**Maximum atomic spin moment and distance to the site's neighbours of point defects in crystals that contain tungsten**

The table below covers 8 point defects in crystals that contain tungsten and gives the maximum atomic spin moment and distance to the site's neighbours of each. PBEsol calculations in VASP supply every value.

| crystal | crystal structure | defect | max. spin moment of an atom (μB) | mean distance to neighbours (Å) |
|---|---|---|---|---|
| WMoO6 | P4cc | N-doped, cell of 32 atoms | 0.414 | 1.81 |
| SrWO4 | I4_1/a | 12.5% N | 0.469 | 1.85 |
| Sr2NiWO6 | I4/m | V-doped, cell of 40 atoms | 1.399 | 1.89 |
| WSiC2 | P3m1 | Cr-doped, cell of 32 atoms | 0.957 | 1.93 |
| NbWC | P3m1 | Fe-doped, cell of 27 atoms | 1.196 | 2.02 |
| Ba2CoWO6 | Fm-3m | In-doped, cell of 40 atoms | 2.453 | 2.11 |
| HfWO5 | Pmc2_1 | 5% P | 0.382 | 2.45 |
| WTe2 | – | 12.5% Sb, sheet | 0.116 | 2.77 |

At 2.77 Å, the distance to the site's neighbours of WTe2 with 12.5% Sb is the largest in the table. N-doped WMoO6 sits at the other end with 1.81 Å. In these data, the maximum atomic spin moment does not follow the distance to the site's neighbours in any clear way.